Computed minimum direct gap and elastic constant C11 across crystals of two elements

Using GPAW with SCAN, we calculated the minimum direct gap and elastic constant C11 of 12 crystals of two elements. The results are tabulated here.

```json
[
  {"crystal": "SnC (zinc blende)", "minimum direct gap (eV)": 0.9, "C11 (GPa)": 217.9},
  {"crystal": "SiC (zinc blende)", "minimum direct gap (eV)": 5.1, "C11 (GPa)": 410.7},
  {"crystal": "LiCl (rock salt)", "minimum direct gap (eV)": 7.3, "C11 (GPa)": 66.7},
  {"crystal": "InP (wurtzite)", "minimum direct gap (eV)": 1.0, "C11 (GPa)": 119.7},
  {"crystal": "GaAs (wurtzite)", "minimum direct gap (eV)": 0.7, "C11 (GPa)": 143.3},
  {"crystal": "AlP (wurtzite)", "minimum direct gap (eV)": 2.9, "C11 (GPa)": 166.4},
  {"crystal": "LiBr (rock salt)", "minimum direct gap (eV)": 5.9, "C11 (GPa)": 51.1},
  {"crystal": "GaP (wurtzite)", "minimum direct gap (eV)": 1.7, "C11 (GPa)": 172.1},
  {"crystal": "ZnTe (zinc blende)", "minimum direct gap (eV)": 1.7, "C11 (GPa)": 74.3},
  {"crystal": "ZnSe (zinc blende)", "minimum direct gap (eV)": 1.8, "C11 (GPa)": 93.0},
  {"crystal": "LiF (rock salt)", "minimum direct gap (eV)": 10.1, "C11 (GPa)": 147.4},
  {"crystal": "PbS (rock salt)", "minimum direct gap (eV)": 0.6, "C11 (GPa)": 141.3}
]
```

Across these crystals, elastic constant C11 does not follow minimum direct gap in any evident way. Across the set, elastic constant C11 spans 51.1 GPa (LiBr) to 410.7 GPa (SiC).

Down the group in the series LiF 147.4 GPa, LiCl 66.7 GPa, LiBr 51.1 GPa, elastic constant C11 falls at each step. On average, elastic constant C11 is 88.4 GPa for the 3 crystals that contain lithium and 171.0 GPa for the rest.